The following values of change in volume per atom and distance to the site's neighbours were computed for 11 point defects in crystals that contain phosphorus. All calculations were performed with PBEsol in VASP.

| crystal | crystal structure | defect | change in volume (%) | mean distance to neighbours (Å) |
|---|---|---|---|---|
| In3As2P | I-4m2 | 16.7% Pb, −1.5% biaxial strain in the (001) plane | 3.01 | 2.7572 |
| AlInP2 | R3m | 12.5% Ge, −2.4% biaxial strain in the (0001) plane | 1.88 | 2.5019 |
| GaP | zinc blende | 12.5% Ge | 1.64 | 2.3940 |
| Al2PN | R3m | Ge-doped, −1.5% biaxial strain in the (0001) plane, cell of 28 atoms | 1.40 | 2.3662 |
| Ta2Nb4AsP5 | Imm2 | 12.5% Zr | 1.32 | 2.5724 |
| In2AsP | R3m | Sn-doped, cell of 28 atoms | 0.98 | 2.6061 |
| InP | rock salt | Si-doped, cell of 32 atoms | 0.59 | 2.7906 |
| Ga2In2SbP3 | Amm2 | 8.33% Si | 0.09 | 2.5061 |
| KMgP | Cmme | Ca-doped, −4.5% biaxial strain in the (110) plane, cell of 24 atoms | −0.60 | 3.4213 |
| NbP | NiAs type | 5.56% O | −1.26 | 2.4793 |
| NbP2O7 | Pa-3 | V-doped, cell of 40 atoms | −1.91 | 2.0001 |

At one end of the range lies In3As2P with 16.7% Pb, whose change in volume per atom of 3.01 % is the largest in the table. At the other end lies V-doped NbP2O7, with −1.91 %. No clear relation between the change in volume per atom and the distance to the site's neighbours can be seen in this table. The 3 crystals that contain niobium have a mean change in volume per atom of −0.62 %, whereas the mean for the others is 1.12 %.